I calculated the Debye temperature, maximum zone-centre phonon frequency without LO shift and longitudinal speed of sound of 15 crystals that contain nitrogen with PET-MAD-S 1.6+D3(BJ) in UPET, and the table below lists the results.

| crystal | elastic Debye temperature (K) | max. phonon at Γ, no LO shift (cm⁻¹) | longitudinal speed of sound (km/s) |
|---|---|---|---|
| ScInN2 (Pna2_1) | 402.47 | 614 | 6.087 |
| TaNbN2 (Imm2) | 662.20 | 639 | 7.207 |
| YGaIn2N4 (Cm) | 378.38 | 645 | 5.720 |
| Y2Sc3In2N7 (Imm2) | 627.36 | 647 | 7.500 |
| ScGaInN3 (P3m1) | 599.33 | 660 | 7.344 |
| GaN (wurtzite) | 623.10 | 691 | 7.415 |
| Y2Sc3Al2N7 (R3m) | 792.63 | 713 | 8.853 |
| Al2Ga2InN5 (Cm) | 645.41 | 745 | 7.814 |
| AlGa3TlN5 (R3m) | 515.97 | 777 | 6.495 |
| AlGa4N5 (R3m) | 671.51 | 794 | 7.887 |
| MgGeN2 (P3m1) | 636.34 | 859 | 7.584 |
| SiGe5N8 (F-43m) | 852.68 | 894 | 9.052 |
| Al3GaB2N6 (P1) | 1011.55 | 921 | 10.717 |
| Si3Ge3N8 (R-3m) | 983.97 | 946 | 10.063 |
| Si4GePbN8 (F-43m) | 777.22 | 1019 | 8.523 |

I see a tendency for the longitudinal speed of sound to be higher where the maximum zone-centre phonon frequency without LO shift is higher. AlGa3TlN5 and Y2Sc3In2N7 do not fit the trend: maximum zone-centre phonon frequency without LO shift 777 cm⁻¹ against 647 cm⁻¹, yet longitudinal speed of sound 6.495 km/s against 7.500 km/s, so the longitudinal speed of sound of AlGa3TlN5 is lower. Averaged over the 3 crystals that contain silicon, the maximum zone-centre phonon frequency without LO shift is 953 cm⁻¹. For the rest it is 725 cm⁻¹. Of all rows, Si4GePbN8 shows the highest maximum zone-centre phonon frequency without LO shift, at 1019 cm⁻¹. The lowest maximum zone-centre phonon frequency without LO shift belongs to ScInN2, at 614 cm⁻¹.